### Table of effective electron mass and band gap for crystals of space group R3

The table lists the effective electron mass and band gap of 10 crystals of space group R3, calculated with PBEsol in SIESTA. All structures had been relaxed with PBE before these calculations. The mean atomic mass is not a computed result. It follows from the chemical formula.

```
crystal         mean atomic mass (u)  electron mass (mₑ)  band gap (eV)
ZnCdSn2O6                         51               0.152          0.959
GaIn3O6                           51               0.136          0.982
AlIn3O6                           47               0.182          1.431
Si3C3N8                           17               2.101          1.797
TaNbH2O6                          37               0.691          2.314
Mg2Zn2Ge3SnO12                    35               0.246          2.329
Si3Ge3N8                          30               0.352          2.721
Al5InN6                           28               0.289          2.899
ScAl5N6                           22               0.837          3.778
LuScAl2O6                         37               3.106          4.538
```

A larger effective electron mass generally goes with a larger band gap. Si3C3N8 and Al5InN6 depart from this. Si3C3N8 has the larger effective electron mass (2.101 mₑ against 0.289 mₑ), yet its band gap is smaller (1.797 eV against 2.899 eV). Crystals that contain aluminium, 4 in number, show a mean band gap of 3.162 eV, while the others show 1.850 eV. The largest band gap in the table belongs to LuScAl2O6 (4.538 eV), the smallest to ZnCdSn2O6 (0.959 eV).